The table lists the band gaps of 13 crystals that contain germanium, calculated with HSE06@PBE in GPAW 26.7.0. Before these calculations, the structures were relaxed with PBEsol. The mean atomic mass is not a result of the calculations but follows from the formula.

| crystal | structure | mean atomic mass (u) | band gap (eV) |
|---|---|---|---|
| Os4Si3Ge | R3 | 114.73 | 0.9 |
| K2Ge2I3Br3 | Cm | 84.39 | 0.9 |
| BaLiAgGeSe4 | I-4 | 80.08 | 1.5 |
| BaAg2GeS4 | I-42m | 69.24 | 1.6 |
| GeSnO4 | P-42_1m | 42.56 | 2.8 |
| GeC | P-6m2 | 42.32 | 1.3 |
| Rb2GeF6 | P-3m1 | 39.73 | 8.5 |
| SiGeSnN4 | Cc | 39.35 | 2.9 |
| Zr2SiGe3N8 | Cm | 38.61 | 2.1 |
| GeO2 | P6_322 | 34.88 | 5.2 |
| MgGeO3 | R-3 | 28.99 | 5.7 |
| ZrSi4GeN8 | C2/m | 27.73 | 2.6 |
| SiGeO4 | P2 | 27.45 | 6.3 |

Nearly equal in mean atomic mass (39.73 u and 39.35 u), Rb2GeF6 and SiGeSnN4 differ clearly in band gap (8.5 eV and 2.9 eV). On the whole, the band gap falls as the mean atomic mass rises, though not in every case. A counterexample is Rb2GeF6, whose mean atomic mass of 39.73 u is higher than the 27.73 u of ZrSi4GeN8, while its band gap, 8.5 eV, is larger than the 2.6 eV found for ZrSi4GeN8. For the 4 crystals that contain oxygen, the band gap averages 5.0 eV. The remaining crystals average 2.5 eV.